Computed maximum atomic spin moment and gap between filled and empty levels of point defects in crystals that contain antimony

All values in the table below are results of calculations with B3LYP in VASP 6.6.1. They give the maximum atomic spin moment and gap between filled and empty levels of 8 point defects in crystals that contain antimony. The crystal structures had previously been relaxed with PBE.

| crystal | crystal structure | defect | max. spin moment of an atom (μB) | gap between filled and empty levels (eV) |
|---|---|---|---|---|
| Ba2LaSbO6 | R-3 | N-doped, cell of 40 atoms | 0.57 | 2.687 |
| KSbSe2 | P2/c | Bi-doped, cell of 32 atoms | 0.53 | 1.354 |
| Ga2InSb3 | Imm2 | Ga-on-Sb antisite (next to 2 Ga and 2 In), cell of 30 atoms | 0.11 | 0.537 |
| GaInSbAs | R3m | Sb vacancy, cell of 27 atoms | 0.05 | 0.491 |
| InSb | wurtzite | In vacancy, cell of 35 atoms | 0.09 | 0.412 |
| K3Au3Sb2 | R-3m | Cd-doped, cell of 32 atoms | 0.04 | 0.386 |
| CoSbS | P2_13 | S-on-Co antisite, cell of 24 atoms | 0.41 | 0.000 |
| Mg3Sb2 | P-3m1 | Sb vacancy, cell of 29 atoms | 0.02 | 0.000 |

Crystals with a larger maximum atomic spin moment tend to have a larger gap between filled and empty levels as well. The tendency does not hold for the S-on-Co antisite in CoSbS and the Sb vacancy in GaInSbAs. With a maximum atomic spin moment of 0.41 μB, the S-on-Co antisite in CoSbS exceeds the Sb vacancy in GaInSbAs (0.05 μB), but the gap between filled and empty levels of the S-on-Co antisite in CoSbS, 0.000 eV, is smaller than that of the Sb vacancy in GaInSbAs, 0.491 eV.